Crystals that contain barium: minimum direct gaps

The minimum direct gaps given here for 14 crystals that contain barium came from PBEsol+U calculations run in SIESTA. All crystal structures came from an earlier relaxation with PBEsol. The mean atomic mass was worked out from the formula and was not part of the computed results.

```json
[
  {"crystal": "BaSrTiSnO6 (I-4)", "minimum direct gap (eV)": 2.97, "mean atomic mass (u)": 48.75},
  {"crystal": "Ba2HfTiO6 (P4mm)", "minimum direct gap (eV)": 2.78, "mean atomic mass (u)": 59.70},
  {"crystal": "BaTi2PbO6 (Amm2)", "minimum direct gap (eV)": 2.70, "mean atomic mass (u)": 53.63},
  {"crystal": "Ba2ZrTiO6 (Fm-3m)", "minimum direct gap (eV)": 2.61, "mean atomic mass (u)": 50.97},
  {"crystal": "BaCaTi2O6 (Pmm2)", "minimum direct gap (eV)": 2.55, "mean atomic mass (u)": 36.91},
  {"crystal": "Ba2ZrTiO6 (P4/mmm)", "minimum direct gap (eV)": 2.49, "mean atomic mass (u)": 50.97},
  {"crystal": "BaSrTi2O6 (Pmm2)", "minimum direct gap (eV)": 2.42, "mean atomic mass (u)": 41.67},
  {"crystal": "BaCaTi2O6 (P4/mmm)", "minimum direct gap (eV)": 2.37, "mean atomic mass (u)": 36.91},
  {"crystal": "Ba3ZrTi2O9 (P4mm)", "minimum direct gap (eV)": 2.33, "mean atomic mass (u)": 49.53},
  {"crystal": "Ba3HfTi2O9 (P4mm)", "minimum direct gap (eV)": 2.25, "mean atomic mass (u)": 55.35},
  {"crystal": "BaTi2PbO6 (P4/mmm)", "minimum direct gap (eV)": 2.24, "mean atomic mass (u)": 53.63},
  {"crystal": "BaTi2PbO6 (Pmm2)", "minimum direct gap (eV)": 2.21, "mean atomic mass (u)": 53.63},
  {"crystal": "BaTi2SnO6 (P4/mmm)", "minimum direct gap (eV)": 1.81, "mean atomic mass (u)": 44.78},
  {"crystal": "BaTi2SnO6 (Pmm2)", "minimum direct gap (eV)": 1.54, "mean atomic mass (u)": 44.78}
]
```

BaSrTiSnO6 came out with the largest minimum direct gap (2.97 eV), while BaTi2SnO6 (Pmm2) had the smallest (1.54 eV). The mean atomic mass and the minimum direct gap showed no clear relation in this table.

Whether every crystal in this data set can be made was not shown by these calculations. Some are known only on paper.